The electron affinity and minimum direct gap of 9 films that contain sulfur were computed in SIESTA at the WC level and are listed here. Structures come from a prior relaxation with PBE.

| crystal | crystal structure | film | electron affinity (eV) | minimum direct gap (eV) |
|---|---|---|---|---|
| HfReTe2S2(110) | Imm2 | 5.3 Å | 4.58 | 0.5 |
| Ba2ScTaS6(11-20) | R-3 | 10.6 Å | 4.93 | 0.8 |
| HfSnS4(110) | I4_1/a | 8.8 Å | 4.98 | 1.0 |
| Pb3SeS2(100) | Imm2 | 8.6 Å | 3.55 | 1.2 |
| MgCd4TeS4(100) | I-4m2 | 8.6 Å | 3.94 | 1.3 |
| Na4SnS4(001) | P-42_1c | 14.0 Å | 3.70 | 2.0 |
| CdZnS2(11-20) | R3m | 8.0 Å | 3.98 | 2.1 |
| BaPbSeS(11-20) | R3m | 4.5 Å | 1.62 | 2.5 |
| Y2Si2SO6(110) | – | 11 Å, S at the surface | 2.32 | 4.4 |

The largest electron affinity in the table belongs to HfSnS4(110), at 4.98 eV, and the smallest to BaPbSeS(11-20), at 1.62 eV. In most pairs, the crystal with the larger minimum direct gap has the smaller electron affinity. The tendency fails for CdZnS2(11-20) and Pb3SeS2(100). Although CdZnS2(11-20) has the larger minimum direct gap, 2.1 eV against 1.2 eV, its electron affinity of 3.98 eV is larger than the 3.55 eV of Pb3SeS2(100). The comparison of HfSnS4(110) with HfReTe2S2(110) gives one more exception. Although HfSnS4(110) has the larger minimum direct gap (1.0 eV against 0.5 eV), its electron affinity is larger than that of HfReTe2S2(110) (4.98 eV against 4.58 eV).